Consider the following 8 crystals of space group P6_3/mmc. Their elastic constant C44 and elastic constant C33 were calculated using LAMMPS 22 Jul 2025 at the EAM level, and the results are given in the table. The mean atomic mass is simply worked out from the formula, and so stands apart from the calculated values.

| crystal | C44 (GPa) | C33 (GPa) | mean atomic mass (u) |
|---|---|---|---|
| Mg | 14.37 | 77.30 | 24 |
| CoCu3 | 39.72 | 254.94 | 62 |
| Ni2Mo | 46.93 | 252.29 | 71 |
| Ni2Pd | 3.48 | 302.35 | 75 |
| Pd | 38.54 | 287.53 | 106 |
| Ag | 23.44 | 168.33 | 108 |
| MgAlAu2 | 18.56 | 150.71 | 111 |
| Au | 22.45 | 223.87 | 197 |

The elastic constant C44 does not follow the elastic constant C33 in any obvious way here. At one end of the range of elastic constants C44 stands Ni2Mo, with 46.93 GPa. At the other end is Ni2Pd, with 3.48 GPa.